**Calculated density, mean nearest-neighbour distance and formation energy for a set of crystals that contain nitrogen**

The following table reports calculated values of the density, mean nearest-neighbour distance and formation energy for 11 crystals that contain nitrogen, obtained at the SevenNet-0 level in SevenNet 0.13.0. Unlike the other entries, the mean atomic mass is taken from the formula rather than from the calculations. Calculations of this kind do not show whether all of these crystals can be made, and some of them exist only on paper.

| crystal | density (g/cm³) | mean nearest-neighbour distance (Å) | mean atomic mass (u) | formation energy (eV/atom) |
|---|---|---|---|---|
| ScTiN2 (P4/mmm) | 4.8 | 2.18 | 30.21 | −1.868 |
| Ti4CN3 (Cmmm) | 5.2 | 2.13 | 30.69 | −1.606 |
| Ti4VN5 (Immm) | 5.5 | 2.11 | 31.24 | −1.621 |
| Sc2GaN3 (Immm) | 5.1 | 2.18 | 33.61 | −1.337 |
| Ti2N (rutile) | 4.9 | 2.08 | 36.58 | −1.405 |
| ScGa2InN4 (P-42m) | 5.5 | 2.03 | 44.41 | −0.607 |
| YGaN2 (P-4m2) | 5.1 | 2.10 | 46.66 | −0.846 |
| ZnIn4GeN6 (Cm) | 6.5 | 2.02 | 56.78 | −0.012 |
| TiTaPN (I-4m2) | 8.7 | 2.17 | 68.45 | −0.998 |
| ZrHf2NbN4 (P2/m) | 10.6 | 2.25 | 74.64 | −1.584 |
| HfTaCN (P4/mmm) | 13.9 | 2.24 | 96.36 | −1.202 |

Taken together, the entries show the density growing with the mean atomic mass in most cases, so that a higher mean atomic mass mostly goes with a higher density. One pair that goes against it is Ti2N and Ti4CN3. Although Ti2N has the higher mean atomic mass, 36.58 u compared with 30.69 u, its density of 4.9 g/cm³ is lower than the 5.2 g/cm³ of Ti4CN3. The heavier atoms of Ti2N are more than offset by the larger space each occupies, 12.44 Å³ compared with 9.73 Å³ for Ti4CN3, and this is why Ti2N is the less dense of the two. A further exception is found in YGaN2 and Ti4VN5: YGaN2 has the higher mean atomic mass (46.66 u against 31.24 u), yet its density of 5.1 g/cm³ is lower than the 5.5 g/cm³ of Ti4VN5. Although its atoms are heavier, YGaN2 is the less dense of the two, because they take up more room, with a volume per atom of 15.21 Å³ against 9.51 Å³ for Ti4VN5. ScTiN2 has the lowest density in the table, 4.8 g/cm³, whereas that of HfTaCN, 13.9 g/cm³, is the highest.